**Formation energy and density of crystals that contain nitrogen**

For 12 crystals that contain nitrogen, I ran PW91 calculations in SIESTA 5.4.2 and collected the formation energy and density in the table below. The mean atomic mass follows from the formula alone and was not computed.

```
crystal	structure	formation energy (eV/atom)	density (g/cm³)	mean atomic mass (u)
TaN	P-62m	-1.452	14.03	97.5
Hf4CN2	Cmme	-1.425	13.00	107.7
Ti2CN	P4/mmm	-1.529	5.10	30.4
YAlIn2N4	Cmmm	-0.714	6.67	50.2
HfMoCN	P3m1	-0.824	11.20	75.1
Sc5Sb2N7	I-4m2	-1.079	4.17	40.5
HfNbN2	R-3m	-1.622	10.94	74.9
TaCrN2	Imm2	-1.034	11.12	65.2
HfWN	P3m1	-0.810	15.04	125.4
HfTi2N3	I4/mmm	-2.018	8.34	52.7
Zr3Hf3N4	Cm	-1.560	9.99	86.5
ZrMoN2	R-3m	-1.213	7.98	53.8
```

The extremes of the formation energy are YAlIn2N4 at -0.714 eV/atom and HfTi2N3 at -2.018 eV/atom. In this table the density and the formation energy show no clear relation.

Volumes from PW91 usually come out slightly larger than measured ones, which makes the densities slightly too low.